Electron affinity and band gap of films that contain oxygen

We calculated the electron affinity and band gap of 12 films that contain oxygen at the WC level with SIESTA. The values are listed in the table below. Prior to these calculations, the geometries were optimised with PBE.

```
crystal,crystal structure,film,electron affinity (eV),band gap (eV)
La2LuYO6(11-20),P3m1,7.6 Å,0.774,3.2
Sc2O3(10-11),R-3c,4.4 Å,1.854,3.0
ZrO2(100),P4_2/nmc,5.4 Å,2.237,2.6
Ba2ZnMoO6(110),Fm-3m,5.8 Å,3.011,2.1
MgZnO2(11-20),P3m1,8.2 Å,3.377,2.1
NaCuO2(010),C2/m,8.3 Å,3.532,0.5
LaCuO2(10-10),R-3m,6.7 Å,3.590,0.4
TiO2(001),Pnma,4.5 Å,3.989,2.0
AlInCdO4(11-20),R3m,6.7 Å,4.885,1.2
VPO4(100),I-4,5.2 Å,4.971,0.7
VMnO4(100),Pmn2_1,8.6 Å,5.319,0.2
LaNbSi2O8(100),I-4m2,3.5 Å,5.493,1.1
```

Across the table, the electron affinity is largest for LaNbSi2O8(100) (5.493 eV) and smallest for La2LuYO6(11-20) (0.774 eV). In most cases, a crystal whose band gap is larger has an electron affinity that is smaller. AlInCdO4(11-20) and NaCuO2(010) provide a counterexample. The band gap of AlInCdO4(11-20) is larger (1.2 eV against 0.5 eV), but the electron affinity of AlInCdO4(11-20) is larger (4.885 eV against 3.532 eV).